### Notes on effective hole mass, volume per atom, band gap and effective electron mass in crystals of four elements

The table lists effective hole mass, volume per atom, band gap and effective electron mass for 10 crystals of four elements, all calculated with PW91 in GPAW 26.7.0.

```
crystal	structure	hole mass (mₑ)	volume per atom (Å³)	band gap (eV)	electron mass (mₑ)
MgZnGa4O8	F-43m	2.2	10.9	2.64	0.244
YAl3Ga2N6	P3m1	1.0	12.3	2.08	0.232
HfTiSn2O6	Amm2	0.5	13.9	2.10	1.087
BeCdSeS	R3m	0.4	21.4	1.83	0.180
AlGaInP3	Imm2	0.2	22.7	1.34	0.124
Al2Ga4As5P	Cm	0.1	23.3	0.73	0.056
ZnCdSeS	R3m	0.2	24.6	1.02	0.099
MgCdSeS	R3m	0.4	26.2	1.59	0.162
Na2YTe2F	Cmmm	0.7	28.8	0.95	0.363
CdPbTeSe	Pmm2	0.6	38.0	0.47	0.279
```

There is a general tendency here for a larger band gap to go with a smaller volume per atom. MgCdSeS goes against this: its band gap is larger than that of Al2Ga4As5P (1.59 eV against 0.73 eV), yet its volume per atom of 26.2 Å³ is larger than the 23.3 Å³ of Al2Ga4As5P. Range of volume per atom: from 10.9 Å³ for MgZnGa4O8 up to 38.0 Å³ for CdPbTeSe.

PW91 usually gives volumes slightly larger than measured, and so densities slightly too low.